Calculations with PBE in CP2K provide the density of states at the Fermi level, transverse speed of sound and bulk modulus of 9 crystals that contain nitrogen, which are set out in the table below. The mean atomic mass requires no calculation, since it is fixed by the chemical formula alone.

```
crystal,DOS at the Fermi level (states/eV per atom),transverse speed of sound (km/s),mean atomic mass (u),bulk modulus (GPa)
InN (rock salt),0.017,3.4,64.4,154.5
TaN (WC type),0.029,4.0,97.5,336.9
NbN (WC type),0.110,5.1,53.5,311.3
HfN (NiAs type),0.278,3.6,96.2,263.1
ZrN (rock salt),0.340,4.5,52.6,249.8
TiN (rock salt),0.428,5.9,30.9,275.9
Sc3TlN (Pm-3m),0.477,3.5,70.7,104.5
WN (WC type),0.512,3.2,98.9,378.7
VN (rock salt),0.932,5.1,32.5,314.2
```

Of all the crystals listed, TiN shows the highest transverse speed of sound (5.9 km/s), while the lowest transverse speed of sound belongs to WN (3.2 km/s). Looking across the table, the transverse speed of sound is mostly lower where the mean atomic mass is higher, even if this does not hold for every pair of crystals. TaN runs against this tendency: its mean atomic mass of 97.5 u is higher than that of InN (64.4 u), yet its transverse speed of sound, 4.0 km/s, is higher than the 3.4 km/s found for InN.